### Zinc-doped crystals, calculated substitution energy, change in volume per atom, maximum gap near the Fermi level and maximum atomic spin moment

Given below: substitution energy, change in volume per atom, maximum gap near the Fermi level and maximum atomic spin moment of 7 zinc-doped crystals. All values were calculated with LDA, using VASP.

| crystal | crystal structure | defect | substitution energy (eV) | change in volume (%) | max. gap near the Fermi level (eV) | max. spin moment of an atom (μB) |
|---|---|---|---|---|---|---|
| ScAl5N6 | R3 | Zn-doped, cell of 48 atoms | 4.76 | −0.6 | 3.6 | 0.2 |
| Al2O3 | R-3 | Zn-doped, cell of 40 atoms | 6.51 | 1.4 | 5.5 | 0.1 |
| CsAlO2 | Fd-3m | Zn-doped, cell of 32 atoms | 6.62 | 0.3 | 4.4 | 0.1 |
| LiAlO2 | R-3m | Zn-doped, cell of 64 atoms | 5.95 | 2.9 | 5.3 | 0.3 |
| Sc2Al2InN5 | R3m | Zn-doped, cell of 40 atoms | 3.93 | 0.7 | 1.1 | 0.1 |
| GaInO3 | P6_3/mmc | Zn-doped, cell of 30 atoms | 2.62 | −1.5 | 1.7 | 0.1 |
| ScIn3O6 | R3 | Zn-doped, cell of 40 atoms | 2.64 | −1.1 | 2.2 | 0.1 |

Range of the change in volume per atom: from −1.5 % for Zn-doped GaInO3 to 2.9 % for Zn-doped LiAlO2. Crystals with a higher substitution energy mostly have a larger change in volume per atom as well. Counterexample: Zn-doped CsAlO2 and Zn-doped LiAlO2. Substitution energy: 6.62 eV and 5.95 eV. Change in volume per atom: 0.3 % and 2.9 %. So Zn-doped CsAlO2 has the higher substitution energy and yet the smaller change in volume per atom. The 3 crystals that contain indium have a mean change in volume per atom of −0.6 %, the others one of 1.0 %. The defects are neutral, and their energies are for atoms exchanged with the pure elements.